## Results for crystals that contain oxygen: minimum direct gap and mean nearest-neighbour distance

Calculated with r2SCAN in VASP 6.6.1, the minimum direct gap and mean nearest-neighbour distance of 8 crystals that contain oxygen are collected in the table below.

| crystal | minimum direct gap (eV) | mean nearest-neighbour distance (Å) |
|---|---|---|
| Bi2O3 (P-4b2) | 0.837 | 2.17 |
| LuNbPb2O6 (P4/mmm) | 0.881 | 2.18 |
| Mg3Zn5O8 (Pm) | 2.090 | 1.97 |
| Bi2O3 (R-3c) | 3.038 | 2.25 |
| LuVO4 (I4_1/amd) | 3.322 | 1.80 |
| SiGe3O8 (P2) | 3.418 | 1.82 |
| Si3CO8 (C2/m) | 3.503 | 1.65 |
| Y2Ge2O7 (C2/m) | 4.695 | 1.84 |

The largest mean nearest-neighbour distance in the table belongs to Bi2O3 (R-3c) (2.25 Å), the smallest to Si3CO8 (1.65 Å). In most cases, the crystals whose mean nearest-neighbour distance is larger have a smaller minimum direct gap. Not every pair follows this. For Bi2O3 (R-3c), the mean nearest-neighbour distance is larger than for Bi2O3 (P-4b2) (2.25 Å against 2.17 Å), but the minimum direct gap is larger (3.038 eV against 0.837 eV).